This entry records density and volume per atom of 11 crystals of space group P-3m1. The values were calculated with PBE+D3(BJ), using Quantum ESPRESSO.

```
crystal    density (g/cm³)  volume per atom (Å³)
LaIBr                5.334                35.872
InAuI4               6.788                33.409
InAgI4               6.066                33.321
Bi3Te2Se             8.309                32.012
InCuI4               6.045                31.405
SbTe                 6.673                31.026
Mg3As2               3.599                20.557
As2TeC2              6.243                16.037
In2Cd2O5             7.355                13.407
Al2GePbO6            6.013                11.869
CdCu2SiO4            5.870                11.726
```

The density and the volume per atom did not follow each other in any clear way here. Densities follow from mean atomic mass divided by volume per atom. For mass in u and volume in Å³, a factor of 1.6605 gives the value in g/cm³. With one element moving down its group, as in InCuI4 6.045 g/cm³, InAgI4 6.066 g/cm³, InAuI4 6.788 g/cm³, the density rose every time.